For 11 crystals of space group R3m that contain arsenic we compute the volume per atom and density with PET-OMAD-S in UPET. The table gives the values. The mean atomic mass does not come from the calculations. It follows from the formula.

\begin{tabular}{lrrr}
\hline
crystal & volume per atom (Å³) & mean atomic mass (u) & density (g/cm³) \\
\hline
AlGaAsP & 21.505 & 50.65 & 3.911 \\
Al3GaSbAs3 & 24.337 & 62.15 & 4.241 \\
Ga2In2AsP3 & 23.392 & 67.12 & 4.764 \\
Ga5As3P2 & 21.633 & 63.53 & 4.877 \\
AlGa2InAs4 & 24.114 & 72.62 & 5.001 \\
Ga3BAs4 & 20.342 & 64.96 & 5.303 \\
Ga2In5SbAs6 & 27.543 & 91.77 & 5.533 \\
In8Sb3As4P & 30.174 & 100.91 & 5.553 \\
AlIn4As3N2 & 21.536 & 73.90 & 5.698 \\
BePbAsP & 21.766 & 80.53 & 6.144 \\
BePbAs2 & 23.004 & 91.51 & 6.606 \\
\hline
\end{tabular}

Sorting by mean atomic mass, we find that the density mostly rises along with it. A case that does not fit is the comparison of Ga2In5SbAs6 (mean atomic mass 91.77 u, density 5.533 g/cm³) with AlIn4As3N2 (mean atomic mass 73.90 u, density 5.698 g/cm³), where the higher mean atomic mass is accompanied by a lower density. Among the crystals, BePbAs2 reaches the highest density with 6.606 g/cm³, while AlGaAsP shows the lowest density with 3.911 g/cm³. Grouping the 7 crystals that contain gallium gives a mean density of 4.804 g/cm³. Outside this group the mean is 6.000 g/cm³.